**Table of volume per atom and band gap for crystals that contain iodine**

Calculations with LDA in VASP gave the volume per atom and band gap of 9 crystals that contain iodine, which are collected in this table.

| crystal | structure | volume per atom (Å³) | band gap (eV) |
|---|---|---|---|
| CaI2 | Pnnm | 37.831 | 3.104 |
| CdI2 | P3m1 | 33.442 | 2.041 |
| Cs2GePbI6 | Pmc2_1 | 39.316 | 2.008 |
| Cs2SnPbI6 | Pmc2_1 | 40.758 | 1.989 |
| CsPbI2Br | Pmmm | 41.450 | 1.854 |
| Cs2MgSbI | Cc | 43.522 | 1.047 |
| BiI | CsCl type | 30.427 | 0.000 |
| Sn2AsI | R-3m | 28.866 | 0.000 |
| BiI | P6_3/mmc | 44.051 | 0.000 |

In this set of crystals, the band gap gave no clear indication of the volume per atom.